We report mean nearest-neighbour distance and surface energy of 7 films with (001) faces, all computed with PET-OMat-S using UPET.

```
crystal        crystal structure    film  mean nearest-neighbour distance (Å)  surface energy (J/m²)
ZrTiO4(001)                 P2_1  10.3 Å                               1.9676                   2.14
Cr2MoSi6(001)               C222  12.9 Å                               2.4524                   1.65
AlNi(001)                   Pmmn  15.3 Å                               2.4411                   1.20
ZrTe(001)                   Pnma   3.5 Å                               2.9207                   0.94
Zr3VO8(001)                 Immm  10.2 Å                               1.9940                   0.68
Na2SO4(001)                 Fddd   9.3 Å                               1.7399                   0.32
CdSe(001)              rock salt  17.2 Å                               2.8064                   0.22
```

The mean nearest-neighbour distance is largest for ZrTe(001), at 2.9207 Å, and smallest for Na2SO4(001), at 1.7399 Å. No clear trend links the surface energy to the mean nearest-neighbour distance for these crystals.